The table below lists the calculated change in volume per atom, distance to the site's neighbours and density of states near the Fermi level of 12 point defects in crystals that contain silicon, obtained with GFN1-xTB in tblite 0.8.0.

| crystal | crystal structure | defect | change in volume (%) | mean distance to neighbours (Å) | DOS within 0.4 eV of the Fermi level (states/eV per atom) |
|---|---|---|---|---|---|
| Si7Ge | R-3m | 25% As, +0.8% biaxial strain in the (0001) plane | 0.06 | 2.65 | 0.70 |
| Si4Ge3C | P-43m | 6.25% Al | 0.72 | 2.26 | 0.27 |
| SiGe6C | P3m1 | Sn-doped, cell of 32 atoms | 0.79 | 2.58 | 0.20 |
| Si4Ge3Sn | P3m1 | Pb-doped, cell of 32 atoms | 0.57 | 2.66 | 0.17 |
| Si2GeC | P-4m2 | 25% Ga | 5.33 | 2.51 | 0.16 |
| Si2Ge7Sn | R3m | 16.7% Ga | 0.72 | 2.54 | 0.15 |
| Si3Ge4Sn | P3m1 | Ga-doped, cell of 32 atoms | -1.07 | 2.50 | 0.13 |
| Si4PbC5 | P3m1 | 5% B | 0.98 | 2.02 | 0.12 |
| Si3Ge3C2 | R3m | Ga-doped, cell of 32 atoms | 1.05 | 2.43 | 0.09 |
| Si6GeC5 | Cm | 8.33% Ga | 0.88 | 2.10 | 0.06 |
| Si4GeSnC4 | Cm | B-doped, cell of 30 atoms | 0.98 | 2.03 | 0.06 |
| Si5GeSnC5 | P3m1 | Ga-doped, cell of 36 atoms | 0.79 | 2.16 | 0.04 |

As a rule, though not without exceptions, a higher density of states near the Fermi level goes together with a larger distance to the site's neighbours in this table. Against the tendency, Si4Ge3C with 6.25% Al combines a higher density of states near the Fermi level than Si2Ge7Sn with 16.7% Ga (0.27 states/eV per atom against 0.15 states/eV per atom) with a distance to the site's neighbours that is smaller (2.26 Å against 2.54 Å).

Si4PbC5 with 5% B and Ga-doped Si5GeSnC5 do not follow the tendency either. Here Si4PbC5 with 5% B has the higher density of states near the Fermi level, at 0.12 states/eV per atom against 0.04 states/eV per atom for Ga-doped Si5GeSnC5, while its distance to the site's neighbours is smaller, with 2.02 Å against 2.16 Å. The 8 crystals that contain carbon have a mean density of states near the Fermi level of 0.12 states/eV per atom. The others average 0.29 states/eV per atom.